The following table holds the defect formation energy and maximum shift of a host atom of 11 sulfur interstitials. All values come from calculations with PET-OMat-S in UPET.

| crystal | crystal structure | defect | defect formation energy (eV) | max. shift of a host atom (Å) |
|---|---|---|---|---|
| Cd3Hg3Se5S | P3m1 | S interstitial, cell of 37 atoms | 1.240 | 1.407 |
| ZnCd2Se2S | Imm2 | S interstitial, cell of 31 atoms | 1.086 | 1.072 |
| Ga3In2P3S3 | Pmm2 | S interstitial, cell of 34 atoms | 0.812 | 1.280 |
| Sr4Se3S | Pm-3m | S interstitial, cell of 33 atoms | 0.898 | 1.008 |
| BaNa2S2 | P-3m1 | S interstitial, cell of 31 atoms | 0.645 | 1.051 |
| Co3S4 | Fd-3m | S interstitial, cell of 29 atoms | 3.389 | 1.313 |
| Zn2Cd2Se3S | Pm | S interstitial, cell of 33 atoms | 1.197 | 1.183 |
| CdZnS2 | P-4m2 | S interstitial, cell of 33 atoms | 1.589 | 1.125 |
| Zn3TeSeS | P3m1 | S interstitial, cell of 37 atoms | 1.297 | 0.955 |
| Cd2SeS | P3m1 | S interstitial, cell of 37 atoms | 1.216 | 1.085 |
| SiS2 | I-42d | S interstitial, cell of 25 atoms | 1.386 | 0.997 |

The maximum shift of a host atom is largest for the S interstitial in Cd3Hg3Se5S, at 1.407 Å, and smallest for the S interstitial in Zn3TeSeS, at 0.955 Å. In this table the maximum shift of a host atom and the defect formation energy show no clear relation.

All defects carry no charge. Their energies assume that atoms are exchanged with the pure elements.